Table of formation energies, crystals that contain platinum

Calculation setup: PBE, code GPAW 26.7.0. The table gives formation energies for 10 crystals that contain platinum. The mean atomic mass is not a calculated result. It follows directly from the formula.

```
crystal        structure  mean atomic mass (u)  formation energy (eV/atom)
Pt6BiSb             I4mm                   188                      -0.119
In2Hg3Pt3             Pm                   177                      -0.123
PtSn4               Ccce                   134                      -0.267
PdPtSbAs            P3m1                   125                      -0.330
Co2PtRuSi8          Pmm2                    53                      -0.395
Ga2Pd3Pt3           Fmmm                   130                      -0.447
CoNiPt2Si2           R3m                    94                      -0.480
Pd3Pt5Si4Ge4          Cm                   106                      -0.542
CoPt7Si8              Pm                   103                      -0.635
Ti4Ni4PtSiGe2         Pm                    66                      -0.658
```

Mean atomic mass tends to follow formation energy: the entries with a higher formation energy mostly show a higher mean atomic mass. Co2PtRuSi8 and Pd3Pt5Si4Ge4 do not fit the tendency. The formation energy of Co2PtRuSi8 is higher (-0.395 eV/atom against -0.542 eV/atom), while its mean atomic mass is lower (53 u against 106 u). The 5 crystals that contain silicon have a mean formation energy of -0.542 eV/atom, the rest a mean of -0.257 eV/atom.

These results don't establish that all the crystals can be made. A few exist only on paper.